The table lists the mean nearest-neighbour distance and electronic permittivity of 8 crystals of space group Fddd, as calculated with PBEsol in VASP 6.6.1.

```
crystal	mean nearest-neighbour distance (Å)	electronic relative permittivity
Ag2SO4	1.719	3.793
SnO2	1.928	3.024
LiH2N	1.287	2.846
GeO2	1.731	2.750
NaH2N	1.381	2.656
Li2SO4	1.631	2.560
SiO2	1.616	2.371
Na2SO4	1.730	2.270
```

The highest electronic permittivity in the table is found for Ag2SO4 (3.793), the lowest for Na2SO4 (2.270). The electronic permittivity shows no clear dependence on the mean nearest-neighbour distance among these crystals.

A steady rise of the electronic permittivity is found along the series SiO2 2.371, GeO2 2.750, SnO2 3.024, where only one element changes down a group. Although the mean nearest-neighbour distance is almost equal for Ag2SO4 (1.719 Å) and GeO2 (1.731 Å), the electronic permittivity differs markedly, being 3.793 and 2.750 respectively.